Listed below are the maximum zone-centre phonon frequency without LO shift, minimum optical phonon frequency and density of 15 crystals of space group P-4m2, as calculated with PET-OMAD-S in UPET 0.3.1. Unlike the other columns, the mean atomic mass is simply worked out from the formula.

| crystal | max. phonon at Γ, no LO shift (cm⁻¹) | min. optical phonon at Γ (cm⁻¹) | density (g/cm³) | mean atomic mass (u) |
|---|---|---|---|---|
| Si7C | 587.35 | 103 | 2.5 | 26.1 |
| ScBN2 | 796.49 | 186 | 3.6 | 20.9 |
| GaInP2 | 329.64 | 71 | 4.5 | 61.6 |
| Ga3AlAs4 | 367.98 | 64 | 4.9 | 67.0 |
| ScNbO4 | 636.63 | -131 | 5.4 | 33.6 |
| GaInAs2 | 236.39 | 53 | 5.5 | 83.6 |
| ZnCdSe2 | 201.40 | 54 | 5.5 | 83.9 |
| Zr2ZnCuSi4 | 371.97 | 131 | 5.7 | 53.0 |
| Ga6BiSb5 | 217.06 | 33 | 5.9 | 103.0 |
| HfAlTlP2 | 314.52 | 50 | 6.4 | 94.4 |
| GeSn4C3 | 572.63 | 65 | 6.5 | 72.9 |
| GaInN2 | 607.27 | 140 | 6.6 | 53.1 |
| ScInHgC2 | 429.68 | -67 | 7.3 | 76.9 |
| HfSiC2 | 764.57 | 208 | 7.4 | 57.6 |
| PbC3 | 890.60 | -35 | 8.6 | 60.8 |

The maximum zone-centre phonon frequency without LO shift is highest for PbC3 (890.60 cm⁻¹) and lowest for ZnCdSe2 (201.40 cm⁻¹). On the whole, a higher maximum zone-centre phonon frequency without LO shift tends to come with a lower mean atomic mass. PbC3 and Si7C go against this tendency. With a maximum zone-centre phonon frequency without LO shift of 890.60 cm⁻¹, PbC3 is above Si7C (587.35 cm⁻¹), while the mean atomic mass of PbC3, 60.8 u, is higher than that of Si7C, 26.1 u. Look for negative entries among the phonon frequencies. Each one marks an imaginary frequency, which means the structure would not stay in this form.